The table lists the ionisation energy, electron affinity and band gap of 17 films that contain zinc, calculated with r2SCAN in the unnamed plane-wave code. The crystal structures had been relaxed beforehand with PBE.

```
crystal               crystal structure                     film  ionisation energy (eV)  electron affinity (eV)  band gap (eV)
Ca2Zn3SnSb4(10-11)                    –  14 Å, Sn at the surface                     3.9                    3.24           0.66
Ca2Zn3CdSb4(10-11)                    –  14 Å, Cd at the surface                     4.1                    3.42           0.67
CaZn2Sb2(10-11)                       –  14 Å, Zn at the surface                     4.1                    3.52           0.62
Mg2ZnO3(001)                       Immm                   13.6 Å                     4.6                    2.59           1.98
ZnSnN2(100)                      Pca2_1                    8.9 Å                     5.2                    4.92           0.25
Mg2Zn3SnSe3S3(10-10)               P31m                   12.1 Å                     5.2                    3.32           1.86
MgZnCdO3(11-20)                    P3m1                    9.4 Å                     5.3                    4.04           1.21
MgZnSe2(110)                     P4/mmm                   10.9 Å                     5.3                    5.13           0.21
ZnCd4Te5(100)                      Imm2                    9.2 Å                     5.6                    3.72           1.85
MgZn3Cd2O6(100)                      C2                    5.1 Å                     5.7                    4.03           1.65
ZnCdTeSe(11-20)                     R3m                   10.9 Å                     5.7                    4.00           1.72
Zn4Te2SeS(010)                       Cm                   10.4 Å                     5.7                    3.52           2.23
Zn3GeO4(11-20)                      R3m                    8.5 Å                     5.8                    4.47           1.28
Mg2ZnCdO4(010)                       Cm                    8.4 Å                     5.9                    3.81           2.05
ZnCd3Se2S2(010)                      Cm                   10.4 Å                     6.1                    4.19           1.87
MgZn3Se2S2(11-20)                  P3m1                    6.0 Å                     6.2                    3.33           2.90
Zn3CdS4(11-20)                     P3m1                    9.8 Å                     6.4                    3.77           2.62
```

The data show a tendency for the band gap to be larger in crystals whose ionisation energy is higher. The tendency does not hold for Zn3GeO4(11-20) relative to Mg2ZnO3(001): with 5.8 eV against 4.6 eV, Zn3GeO4(11-20) has the higher ionisation energy, but its band gap of 1.28 eV is smaller than that of Mg2ZnO3(001), 1.98 eV.

MgZn3Se2S2(11-20) has the largest band gap in the table (2.90 eV), and MgZnSe2(110) the smallest band gap (0.21 eV). Separating the 5 crystals that contain sulfur from the others gives mean band gap values of 2.30 eV and 1.18 eV, respectively.